For 13 point defects in crystals that contain silicon, the table gives maximum shift of a host atom and outward shift of the neighbours as calculated with Tersoff in LAMMPS.

```
crystal  crystal structure                                              defect  max. shift of a host atom (Å)  mean outward shift of neighbours (Å)
Si4Ge3                 R3m          Si vacancy (site 5 of 8), cell of 41 atoms                           1.14                                −0.451
SiO2                C222_1                        Si vacancy, cell of 35 atoms                           1.02                                −0.224
Si5Ge                 Imm2                 Si-on-Ge antisite, cell of 30 atoms                           0.04                                −0.035
SiGe4                 C2/m   Si-on-Ge antisite (site 3 of 4), cell of 30 atoms                           0.03                                −0.033
Si3Ge5                P3m1   Ge-on-Si antisite (site 1 of 3), cell of 32 atoms                           0.03                                 0.030
Si7Ge3                 R3m   Ge-on-Si antisite (site 2 of 7), cell of 40 atoms                           0.04                                 0.032
SiGe9                  I-4                 Ge-on-Si antisite, cell of 40 atoms                           0.03                                 0.033
Si2Ge                I-4m2  Ge-on-Si antisite (next to 4 Si), cell of 30 atoms                           0.03                                 0.034
Si9Ge                  R3m   Ge-on-Si antisite (site 2 of 9), cell of 30 atoms                           0.04                                 0.034
SiGe2                 C2/m         Si vacancy (next to 4 Ge), cell of 23 atoms                           0.12                                 0.101
Si13Ge                  Cm        Si vacancy (site 13 of 13), cell of 27 atoms                           0.22                                 0.185
Si11Ge                Pmm2          Si vacancy (site 6 of 7), cell of 23 atoms                           0.27                                 0.237
Si7C                 P-4m2                  Si-on-C antisite, cell of 32 atoms                           0.29                                 0.288
```

Here, knowing the maximum shift of a host atom of a crystal says little about its outward shift of the neighbours. With 0.288 Å, the Si-on-C antisite in Si7C has the largest outward shift of the neighbours in the table, while the Si vacancy in Si4Ge3 has the smallest, −0.451 Å.